The formation energy, volume per atom and Young's modulus of crystals of space group Cmc2_1 as calculated

The formation energy, volume per atom and Young's modulus shown in the table for 13 crystals of space group Cmc2_1 are not measured but computed, using SevenNet-0 as implemented in SevenNet.

| crystal | formation energy (eV/atom) | volume per atom (Å³) | Young's modulus (GPa) |
|---|---|---|---|
| Ag2CS3 | 0.116 | 20.69 | 19.7 |
| Sr2MgSb2 | −0.921 | 34.66 | 32.4 |
| Ti2SN2 | −1.288 | 18.63 | 34.8 |
| Si2P2O | −0.761 | 19.10 | 50.8 |
| Si2P2S | −0.313 | 20.14 | 57.1 |
| NbSbO5 | −1.859 | 14.67 | 69.8 |
| NiPt3Si4 | −0.640 | 14.66 | 94.0 |
| TaGaO4 | −2.298 | 12.98 | 123.6 |
| Ge2N2O | −0.595 | 14.30 | 127.2 |
| Zn2GaNO2 | −1.146 | 12.24 | 134.8 |
| Co3Rh | 0.033 | 11.65 | 154.0 |
| LaSbO4 | −2.394 | 14.06 | 156.2 |
| Si2N2O | −1.688 | 12.18 | 220.7 |

The two ends of the table in Young's modulus are Si2N2O, with 220.7 GPa, and Ag2CS3, with 19.7 GPa, the former having the highest Young's modulus and the latter the lowest Young's modulus. A general trend links the two properties, in that a larger volume per atom usually comes with a lower Young's modulus. Compare Si2P2S with Ti2SN2: Si2P2S has the larger volume per atom, 20.14 Å³ against 18.63 Å³, while its Young's modulus of 57.1 GPa is higher than the 34.8 GPa of Ti2SN2. Although Zn2GaNO2 and Si2N2O hardly differ in volume per atom (12.24 Å³ and 12.18 Å³), they are clearly apart in Young's modulus, the values being 134.8 GPa for Zn2GaNO2 and 220.7 GPa for Si2N2O.